Calculated gap between filled and empty levels, defect formation energy, outward shift of the neighbours and maximum shift of a host atom of point defects in crystals that contain zinc

Listed here are 10 point defects in crystals that contain zinc with their gap between filled and empty levels, defect formation energy, outward shift of the neighbours and maximum shift of a host atom, calculated with PBEsol in VASP.

```
crystal     crystal structure                                               defect  gap between filled and empty levels (eV)  defect formation energy (eV)  mean outward shift of neighbours (Å)  max. shift of a host atom (Å)
ZnHgS2                    R3m  S vacancy (next to 3 Hg and 1 Zn), cell of 27 atoms                                       1.5                           0.8                                -0.340                            0.6
Ba2ZnWO6                Fm-3m                          O vacancy, cell of 29 atoms                                       0.8                           5.5                                -0.317                            0.7
Zn4Hg2SeS5                R3m           Zn vacancy (site 1 of 4), cell of 35 atoms                                       0.0                           2.8                                -0.213                            0.3
ZnCdTe2                  P3m1                         Zn vacancy, cell of 35 atoms                                       0.0                           2.1                                -0.148                            0.4
Zn2InCuSe4              I-42m                         Cu vacancy, cell of 31 atoms                                       0.0                           0.7                                -0.120                            0.1
Zn3SeS2                C222_1            S vacancy (site 2 of 2), cell of 23 atoms                                       1.7                           3.7                                -0.101                            0.7
LiNbZnO4               P4_122                         Zn vacancy, cell of 27 atoms                                       0.0                           6.4                                 0.098                            0.2
MgZn2O3                 P-3m1                         Zn vacancy, cell of 23 atoms                                       0.0                           4.7                                 0.111                            0.1
ZnCd3Te3Se                R3m                  Cd-on-Zn antisite, cell of 32 atoms                                       0.4                           0.0                                 0.124                            0.2
HgZnTe2                   R3m                  Te-on-Zn antisite, cell of 28 atoms                                       0.3                           2.2                                 0.271                            0.4
```

Crystals that contain sulfur (3 of them) have a mean gap between filled and empty levels of 1.1 eV, compared with 0.2 eV for the others. In general, a larger gap between filled and empty levels goes with a larger maximum shift of a host atom, with some exceptions. For the Cd-on-Zn antisite in ZnCd3Te3Se and the Zn vacancy in ZnCdTe2 the order is not as expected. The Cd-on-Zn antisite in ZnCd3Te3Se has a larger gap between filled and empty levels (0.4 eV against 0.0 eV) and a smaller maximum shift of a host atom (0.2 Å against 0.4 Å).